### Values of lattice parameter a and formation energy in crystals of space group P3m1 that contain carbon

Below are calculated lattice parameter a and formation energy for 13 crystals of space group P3m1 that contain carbon. The values come from optB88-vdW calculations run in CP2K 2026.2.

```
crystal       a (Å)  formation energy (eV/atom)
WSi3C4       3.0999                       0.019
ZrTa3Al2C2   3.1392                      -0.647
NbSi3C4      3.1524                      -0.056
Si3Ge2C5     3.1594                       0.028
HfTa2CN2     3.1614                      -1.320
Si4Ge3Sn2C3  3.1752                       0.189
SiSn7C8      3.2666                       1.097
Si3Sn2C5     3.3034                       0.379
AlWC2        3.3119                       0.126
Si3Pb2C5     3.3523                       0.709
GeSn6C5      3.7113                       0.875
Si3Ge5Sn3C   4.0569                       0.280
Si3Ge5Pb3C   4.1191                       0.419
```

In the table, WSi3C4 has the smallest lattice parameter a, 3.0999 Å, and Si3Ge5Pb3C the largest, 4.1191 Å. A higher formation energy mostly goes with a larger lattice parameter a. The trend does not hold for SiSn7C8 compared with Si3Ge5Sn3C. With a formation energy of 1.097 eV/atom against 0.280 eV/atom, SiSn7C8 still has the smaller lattice parameter a, 3.2666 Å against 4.0569 Å. Si3Ge2C5 3.1594 Å, Si3Sn2C5 3.3034 Å, Si3Pb2C5 3.3523 Å: with one element moving down its group, the lattice parameter a grows at every step.